# Calculated maximum gap near the Fermi level, substitution energy and distance to the site's neighbours for chlorine-doped crystals

This covers 13 chlorine-doped crystals. For each one the table gives maximum gap near the Fermi level, substitution energy and distance to the site's neighbours, calculated with PBE in VASP.

| crystal | crystal structure | defect | max. gap near the Fermi level (eV) | substitution energy (eV) | mean distance to neighbours (Å) |
|---|---|---|---|---|---|
| La2O3 | P-3m1 | Cl-doped, cell of 30 atoms | 3.579 | 4.7 | 2.7611 |
| Sb4Te3S3 | – | Cl-doped, sheet, cell of 20 atoms | 0.448 | -0.3 | 3.1174 |
| MgO | R-3m | Cl-doped, −2.4% biaxial strain in the (111) plane, cell of 32 atoms | 4.365 | 8.5 | 2.3148 |
| La2Zr2O7 | Fd-3m | Cl-doped, cell of 44 atoms | 3.492 | 6.3 | 2.6955 |
| ZnCdTeSe | R3m | Cl-doped, cell of 28 atoms | 0.535 | 0.6 | 2.7922 |
| ZrSO | P2_13 | Cl-doped, cell of 24 atoms | 2.501 | 0.7 | 2.9486 |
| PbS | rock salt | Cl-doped, cell of 32 atoms | 0.302 | -0.2 | 3.1378 |
| K2O | P-3 | Cl-doped, cell of 27 atoms | 1.071 | 0.0 | 3.3455 |
| Ba2ScTaO6 | Amm2 | Cl-doped, cell of 30 atoms | 1.641 | 3.3 | 2.5220 |
| CeO2 | fluorite | Cl-doped, cell of 24 atoms | 1.822 | 3.8 | 2.5787 |
| Zn2SeS | P6_3mc | Cl-doped, cell of 32 atoms | 1.192 | 1.3 | 2.6163 |
| TiO2 | P4_2/mnm | Cl-doped, cell of 24 atoms | 1.927 | 3.0 | 2.4047 |
| MgZn5O6 | P3m1 | Cl-doped, cell of 48 atoms | 0.606 | 3.1 | 2.3788 |

Of all these crystals, Cl-doped MgO has the highest substitution energy and Cl-doped Sb4Te3S3 the lowest. The values are 8.5 eV and -0.3 eV. Crystals with a higher substitution energy mostly have a larger maximum gap near the Fermi level as well. It's a tendency, not a rule. The trend breaks for Cl-doped Ba2ScTaO6 and Cl-doped ZrSO. Their substitution energies are 3.3 eV and 0.7 eV, their maximum gaps near the Fermi level 1.641 eV and 2.501 eV. So Cl-doped Ba2ScTaO6 has the higher substitution energy but a smaller maximum gap near the Fermi level. I split the table. The 9 crystals that contain oxygen average 3.7 eV in substitution energy. The remaining ones average 0.3 eV.

All defects here are neutral, and the energies refer to exchange of atoms with the pure elements.